Calculations with SevenNet-0 in SevenNet 0.13.0 provide the Debye temperature and longitudinal speed of sound of the 17 crystals of space group R32 shown in the table below. The column of mean atomic mass is obtained from the formula of each crystal rather than from the calculations.

```
crystal      elastic Debye temperature (K)  mean atomic mass (u)  longitudinal speed of sound (km/s)
YTlO3                                  300                 68.26                                 4.7
InFeO3                                 449                 43.73                                 6.3
CdSnO3                                 359                 55.82                                 5.5
AlIn3O6                                450                 46.74                                 6.1
SrY2B2O7                               264                 33.25                                 5.2
ScIn3O6                                429                 48.54                                 6.1
Cr3Pt2W3                               250                137.21                                 4.6
Nb3Pt2Mo3                              247                119.59                                 4.9
CdSnS3                                 205                 65.46                                 4.3
Na3LiTa4O12                            451                 49.58                                 5.6
Al2GaInO6                              570                 33.45                                 7.4
ScAl3O6                                817                 22.19                                 9.6
YAlO3                                  583                 32.78                                 7.5
Zr3Nb3Hg2                              206                119.20                                 3.8
AlInO3                                 540                 37.96                                 6.9
NaLi3Ta4O12                            499                 47.98                                 5.8
RbZn2BBr2O3                            209                 48.32                                 3.6
```

A higher longitudinal speed of sound is, for the most part, accompanied by a higher Debye temperature. InFeO3 departs from this tendency. Its longitudinal speed of sound is higher than that of NaLi3Ta4O12 (6.3 km/s against 5.8 km/s), yet its Debye temperature is lower (449 K against 499 K). The mean longitudinal speed of sound is 7.5 km/s among the 5 crystals that contain aluminium and 5.0 km/s among those that do not. The longitudinal speed of sound is highest for ScAl3O6, at 9.6 km/s, and lowest for RbZn2BBr2O3, at 3.6 km/s. Whether all of these crystals can actually be made is not something calculations of this kind reveal, and several exist only on paper.